## Crystals that contain iodine: minimum direct gap, elastic constant C11 and longitudinal speed of sound

For 8 crystals that contain iodine, the minimum direct gap, elastic constant C11 and longitudinal speed of sound were calculated with r2SCAN in VASP and are given below.

| crystal | minimum direct gap (eV) | C11 (GPa) | longitudinal speed of sound (km/s) |
|---|---|---|---|
| NaI (rock salt) | 4.487 | 33 | 2.7 |
| SrI2 (fluorite) | 3.587 | 52 | 2.7 |
| RbIO3 (R3m) | 3.183 | 54 | 3.3 |
| AgI (rock salt) | 3.024 | 58 | 2.8 |
| Cs2PtI6 (Fm-3m) | 0.769 | 16 | 1.9 |
| Rb2PtI6 (Fm-3m) | 0.633 | 17 | 2.0 |
| CsCdI3 (cubic perovskite) | 0.566 | 39 | 2.7 |
| Cs2SnI6 (Fm-3m) | 0.455 | 15 | 1.9 |

The 3 crystals that contain caesium have a mean longitudinal speed of sound of 2.2 km/s. For the others, the mean is 2.7 km/s. A higher longitudinal speed of sound mostly goes with a higher elastic constant C11. Compare RbIO3 and AgI: longitudinal speed of sound 3.3 km/s and 2.8 km/s, elastic constant C11 54 GPa and 58 GPa. Despite the higher longitudinal speed of sound, RbIO3 has the lower elastic constant C11.